The table gives the surface energy and mean nearest-neighbour distance calculated for 17 films with (001) faces. The calculations were performed with UPET 0.3.1 at the PET-MAD-S 1.6 level.

| crystal | crystal structure | film | surface energy (J/m²) | mean nearest-neighbour distance (Å) |
|---|---|---|---|---|
| In(001) | I4/mmm | 6.9 Å | 0.40 | 3.302 |
| Zr(001) | fcc | 4.5 Å | 1.33 | 2.993 |
| Nb(001) | bcc | 16.5 Å | 2.51 | 2.821 |
| Cd3Se2S(001) | Immm | 11.8 Å | 0.56 | 2.687 |
| Ir(001) | fcc | 7.7 Å | 3.03 | 2.654 |
| W3Mo4(001) | C2/m | 5.2 Å | 3.46 | 2.543 |
| AgF(001) | rock salt | 7.3 Å | 0.39 | 2.448 |
| GaCl2(001) | Pnna | 14.2 Å | 0.07 | 2.322 |
| FeSi(001) | P2_13 | 4.4 Å | 2.71 | 2.298 |
| ZrN(001) | rock salt | 20.5 Å | 1.41 | 2.262 |
| HfN(001) | rock salt | 15.9 Å | 1.43 | 2.220 |
| Nb3CN2(001) | Immm | 18.8 Å | 1.99 | 2.161 |
| ZrTi2N3(001) | Immm | 4.6 Å | 3.32 | 2.123 |
| BaO2(001) | I4/mmm | 3.5 Å | 0.39 | 1.934 |
| WPbO4(001) | I4_1/a | 8.9 Å | 0.38 | 1.912 |
| LiAlO2(001) | P4_12_12 | 9.4 Å | 1.83 | 1.760 |
| SiGeO4(001) | P2_1 | 14.3 Å | 1.70 | 1.639 |

The largest mean nearest-neighbour distance in the table is found for In(001) (3.302 Å), and the smallest for SiGeO4(001) (1.639 Å). No clear relation between the surface energy and the mean nearest-neighbour distance is apparent in this table.